## Computed lattice parameter a, formation energy and density of states near the Fermi level for a set of crystals of space group P6/mmm

Table 1 gives calculated values of lattice parameter a, formation energy and density of states near the Fermi level for 6 crystals of space group P6/mmm. The calculations used PBE+D3(BJ) and were run in CP2K 2026.2. Mean atomic masses are fixed by the composition. They do not depend on the calculations.

| crystal | a (Å) | formation energy (eV/atom) | mean atomic mass (u) | DOS within 0.2 eV of the Fermi level (states/eV per atom) |
|---|---|---|---|---|
| Ag2P | 4.6704 | 0.4081 | 82 | 0.37 |
| Ag2Bi | 4.8878 | 0.1585 | 142 | 0.39 |
| Ag2Hg | 4.7637 | 0.0889 | 139 | 0.32 |
| CaSi2 | 4.0193 | -0.3241 | 32 | 0.52 |
| BaSi2 | 4.0889 | -0.3289 | 64 | 0.51 |
| SrAu2 | 4.7534 | -0.6549 | 161 | 0.32 |

The data show a tendency for the lattice parameter a and the mean atomic mass to move together. A crystal with a larger lattice parameter a mostly has a higher mean atomic mass. The trend does not hold for Ag2Bi relative to SrAu2. The lattice parameter a is larger for Ag2Bi (4.8878 Å) than for SrAu2 (4.7534 Å). The mean atomic mass of Ag2Bi (142 u) is nonetheless lower than that of SrAu2 (161 u). A mean lattice parameter a of 4.7740 Å is found for the 3 crystals that contain silver. The other crystals give a mean of 4.2872 Å. Ag2Bi shows the largest lattice parameter a in the table, with 4.8878 Å. CaSi2 lies at the other end, with 4.0193 Å.